This table covers 14 films with (10-10) faces. Their band gap, ionisation energy and electron affinity come from HSE06@PBE calculations run in GPAW. Before these calculations, all structures had been relaxed with PBE.

```json
[
  {"crystal": "MgZn3Cd2O6(10-10)", "crystal structure": "–", "film": "10 Å, Cd at the surface", "band gap (eV)": 2.61, "ionisation energy (eV)": 7.2, "electron affinity (eV)": 4.560},
  {"crystal": "Zn3TeS2(10-10)", "crystal structure": "–", "film": "10 Å, Te at the surface", "band gap (eV)": 1.61, "ionisation energy (eV)": 4.9, "electron affinity (eV)": 3.321},
  {"crystal": "SiSnC2(10-10)", "crystal structure": "P6_3mc", "film": "5.8 Å", "band gap (eV)": 1.07, "ionisation energy (eV)": 5.1, "electron affinity (eV)": 4.019},
  {"crystal": "SiC(10-10)", "crystal structure": "wurtzite", "film": "16.1 Å, H-capped", "band gap (eV)": 3.51, "ionisation energy (eV)": 5.5, "electron affinity (eV)": 1.980},
  {"crystal": "AlN(10-10)", "crystal structure": "wurtzite", "film": "13.6 Å", "band gap (eV)": 3.93, "ionisation energy (eV)": 6.6, "electron affinity (eV)": 2.632},
  {"crystal": "BP(10-10)", "crystal structure": "wurtzite", "film": "5.5 Å", "band gap (eV)": 1.74, "ionisation energy (eV)": 5.9, "electron affinity (eV)": 4.169},
  {"crystal": "LiCl(10-10)", "crystal structure": "wurtzite", "film": "13.6 Å", "band gap (eV)": 7.01, "ionisation energy (eV)": 8.5, "electron affinity (eV)": 1.494},
  {"crystal": "NaNbS2(10-10)", "crystal structure": "P6_3/mmc", "film": "5.9 Å", "band gap (eV)": 0.59, "ionisation energy (eV)": 4.3, "electron affinity (eV)": 3.736},
  {"crystal": "NaS(10-10)", "crystal structure": "P-62m", "film": "11.1 Å", "band gap (eV)": 1.44, "ionisation energy (eV)": 4.5, "electron affinity (eV)": 3.012},
  {"crystal": "MgZnSe2(10-10)", "crystal structure": "P6_3mc", "film": "10.8 Å", "band gap (eV)": 2.66, "ionisation energy (eV)": 6.4, "electron affinity (eV)": 3.790},
  {"crystal": "AlSb(10-10)", "crystal structure": "wurtzite", "film": "3.8 Å", "band gap (eV)": 2.47, "ionisation energy (eV)": 5.6, "electron affinity (eV)": 3.111},
  {"crystal": "ZnO(10-10)", "crystal structure": "–", "film": "11 Å, Zn at the surface", "band gap (eV)": 2.51, "ionisation energy (eV)": 7.4, "electron affinity (eV)": 4.845},
  {"crystal": "Na3Sb(10-10)", "crystal structure": "P6_3/mmc", "film": "4.6 Å", "band gap (eV)": 0.85, "ionisation energy (eV)": 3.2, "electron affinity (eV)": 2.309},
  {"crystal": "SiGe3(10-10)", "crystal structure": "P6_3mc", "film": "3.5 Å, H-capped", "band gap (eV)": 2.35, "ionisation energy (eV)": 5.3, "electron affinity (eV)": 2.966}
]
```

The band gap does not follow the electron affinity in any clear way here.